### Maximum atomic spin moment, gap between filled and empty levels and distance to the site's neighbours computed for point defects in crystals that contain chlorine

The table lists maximum atomic spin moment, gap between filled and empty levels and distance to the site's neighbours for 9 point defects in crystals that contain chlorine, calculated with PBE in SIESTA 5.4.2.

```
crystal    crystal structure                             defect  max. spin moment of an atom (μB)  gap between filled and empty levels (eV)  mean distance to neighbours (Å)
NaLiCl2O8               Amm2         Se-doped, cell of 24 atoms                              0.20                                      0.00                           1.7095
Li3ClO                 Pm-3m         Se-doped, cell of 40 atoms                              0.34                                      0.00                           2.7538
CdHClO                P6_3mc          P-doped, cell of 32 atoms                              0.52                                      0.00                           1.4312
TiCdCl6                    –  Nb-doped, sheet, cell of 32 atoms                              0.55                                      0.05                           2.4155
Na3ClO                 Pm-3m                            12.5% P                              0.63                                      0.00                           2.5447
SrCl2               fluorite                           6.25% Se                              0.73                                      0.00                           3.1056
K6BrCl5                 C2/m                              10% S                              0.84                                      0.00                           3.2313
K5Br2Cl3                C2/m                            16.7% S                              0.91                                      0.34                           3.2585
MnNiCl4                    –                      25% In, sheet                              4.62                                      0.04                           2.5683
```

A larger maximum atomic spin moment tends to go with a larger distance to the site's neighbours, with some exceptions. The trend does not hold for Nb-doped TiCdCl6 and Se-doped Li3ClO. Nb-doped TiCdCl6 has the larger maximum atomic spin moment, 0.55 μB against 0.34 μB, but its distance to the site's neighbours is smaller, 2.4155 Å against 2.7538 Å. Of all entries, MnNiCl4 with 25% In has the largest maximum atomic spin moment and Se-doped NaLiCl2O8 the smallest maximum atomic spin moment, at 4.62 μB and 0.20 μB.